For this table we calculated the band gaps of 10 crystals of space group Fm-3m, using PBEsol as implemented in FLEUR MaX-R8.1. The geometries going into these calculations come from a prior relaxation with r2SCAN. The mean atomic mass is not a calculated result. It follows directly from the formula.

```
crystal    band gap (eV)  mean atomic mass (u)
CdAu3                0.0                175.83
TiW3                 0.0                149.85
VMo3                 0.0                 84.70
NbMo3                0.0                 95.19
TaMo3                0.0                117.20
NaHf2BiO6            1.0                 68.49
TiSnBr6              1.3                 80.75
Rb2TeBr6             1.9                 86.44
Ba2TaGaO6            3.9                 62.13
Cs2LiYCl6            4.8                 57.44
```

- There is a general trend in the table for the mean atomic mass to be lower where the band gap is larger.
- An example that goes the other way: the band gap of Rb2TeBr6 (1.9 eV) is larger than that of NaHf2BiO6 (1.0 eV), and still Rb2TeBr6 has a higher mean atomic mass, 86.44 u compared with 68.49 u.
- Averaged over the 3 crystals that contain molybdenum, the band gap is 0.0 eV. For the remaining crystals it is 1.8 eV.